Minimum direct gap, surface energy, ionisation energy and electron affinity of films with (001) faces

In this section we look at 12 films with (001) faces, whose minimum direct gap, surface energy, ionisation energy and electron affinity were calculated with r2SCAN in the unnamed plane-wave code and are given in the table below.

| crystal | crystal structure | film | minimum direct gap (eV) | surface energy (J/m²) | ionisation energy (eV) | electron affinity (eV) |
|---|---|---|---|---|---|---|
| GeSnO4(001) | P2_1/c | 10.3 Å | 1.7 | 1.6 | 7.556 | 5.86 |
| PbSeO3(001) | P2_1/m | 6.4 Å | 4.3 | 0.2 | 6.026 | 1.83 |
| WPbO4(001) | I4_1/a | 9.0 Å | 3.7 | 0.4 | 7.319 | 3.76 |
| AgCl(001) | rock salt | 5.5 Å | 2.8 | 0.2 | 6.037 | 4.11 |
| ZnGeO3(001) | Pnma | 5.0 Å | 2.3 | 1.3 | 6.863 | 4.75 |
| ScN(001) | rock salt | 13.4 Å | 0.4 | 1.4 | 3.685 | 3.33 |
| HfGeO4(001) | I4_1/a | 5.3 Å | 4.4 | 1.1 | 7.714 | 3.61 |
| BaO2(001) | I4/mmm | 6.9 Å | 3.0 | 0.3 | 4.573 | 1.63 |
| GaInO3(001) | C2/m | 5.9 Å | 1.3 | 1.4 | 6.869 | 5.62 |
| LiAgF4(001) | P2_1/c | 4.0 Å | 2.0 | 0.3 | 8.631 | 6.60 |
| ZnMoO4(001) | P2/c | 7.3 Å | 2.8 | 1.0 | 7.897 | 5.23 |
| InSb(001) | Pa-3 | 11.9 Å | 0.5 | 0.4 | 4.576 | 4.17 |

In the table, LiAgF4(001) has the largest electron affinity and BaO2(001) the smallest, with values of 6.60 eV and 1.63 eV respectively. The table suggests that the electron affinity generally follows the ionisation energy: crystals whose ionisation energy is higher mostly have an electron affinity that is larger too. HfGeO4(001) is one case that doesn't fit. Its ionisation energy of 7.714 eV is higher than the 6.863 eV of ZnGeO3(001). Its electron affinity of 3.61 eV is smaller than the 4.75 eV of ZnGeO3(001). The crystals WPbO4(001) and InSb(001) also go against the tendency. With 7.319 eV against 4.576 eV, WPbO4(001) has the higher ionisation energy of the two, but its electron affinity (3.76 eV) is smaller than the 4.17 eV of InSb(001). Although the ionisation energy of PbSeO3(001), 6.026 eV, is close to that of AgCl(001), 6.037 eV, the electron affinity of the two is clearly different: 1.83 eV against 4.11 eV.